# Calculated minimum direct gaps of crystals that contain oxygen

The following table holds the minimum direct gaps of 15 crystals that contain oxygen. The values come from calculations in PySCF with RPBE. Before these calculations, all structures had been relaxed with PBEsol. The mean atomic mass requires no calculation. It is fixed by the formula.

```
crystal            structure  minimum direct gap (eV)  mean atomic mass (u)
La2SeO2                P-3m1                      3.0                    78
CeO2                fluorite                      2.2                    57
BaSrHfTiO6              Pmmm                      2.5                    55
SnO2                  P6_322                      2.1                    50
BaTiO3                   R3m                      2.7                    47
TiSnO3      cubic perovskite                      1.1                    43
GeSnO4                  Cmmm                      0.9                    43
AlAgO2              P6_3/mmc                      2.7                    42
GeO2                  P6_322                      3.4                    35
CaO                rock salt                      4.4                    28
SiO2                  P6_322                      7.1                    20
SiO2                P4_12_12                      5.8                    20
SiO2                  P6_222                      7.1                    20
SiO2                I4_1/amd                      6.7                    20
CO2                   P6_322                      6.1                    15
```

The mean atomic mass and the minimum direct gap tend to move in opposite directions: where the mean atomic mass is higher, the minimum direct gap is mostly smaller. The tendency does not hold for La2SeO2 compared with TiSnO3. Although the mean atomic mass of La2SeO2 is higher, at 78 u against 43 u, its minimum direct gap of 3.0 eV is larger than the 1.1 eV of TiSnO3. A further exception concerns BaSrHfTiO6 and GeSnO4: BaSrHfTiO6 has the higher mean atomic mass (55 u against 43 u), yet its minimum direct gap is larger (2.5 eV against 0.9 eV). The mean minimum direct gap is 6.7 eV among the 4 crystals that contain silicon and 2.8 eV among the others.